Here you will find calculated values of the minimum direct gaps for 11 crystals that contain nitrogen. The calculations were done with PBEsol+D3(BJ) in Quantum ESPRESSO. Before these calculations, all structures were relaxed with a different method, PBEsol. The column with the mean atomic mass is derived from the formula of each crystal rather than calculated.

| crystal | structure | minimum direct gap (eV) | mean atomic mass (u) |
|---|---|---|---|
| Al3InAs3N | Cm | 0.5 | 54.3 |
| AlGaInN3 | P3m1 | 0.8 | 42.3 |
| InAlN2 | P3m1 | 0.9 | 42.5 |
| AlB4As4N | R3m | 0.9 | 38.4 |
| Ga2InN3 | Cmc2_1 | 1.0 | 49.4 |
| Al5C3N | P6_3mc | 1.5 | 20.5 |
| AlB4P4N | R3m | 1.9 | 20.8 |
| GaN | wurtzite | 1.9 | 41.9 |
| Ge2SiN4 | I-42d | 2.7 | 32.8 |
| AlBN2 | R3m | 3.8 | 16.5 |
| AlN | wurtzite | 4.1 | 20.5 |

The minimum direct gap and the mean atomic mass tend to run in opposite directions here: a larger minimum direct gap usually comes with a lower mean atomic mass. Not every pair follows the trend. Ge2SiN4, whose minimum direct gap is larger than that of Al5C3N (2.7 eV versus 1.5 eV), has a mean atomic mass of 32.8 u, which is higher than the 20.5 u found for Al5C3N. If the table is split into the 4 crystals that contain indium and the rest, the mean minimum direct gap is 0.8 eV for the first group and 2.4 eV for the second. The largest minimum direct gap in the table belongs to AlN, at 4.1 eV. The smallest belongs to Al3InAs3N, at 0.5 eV.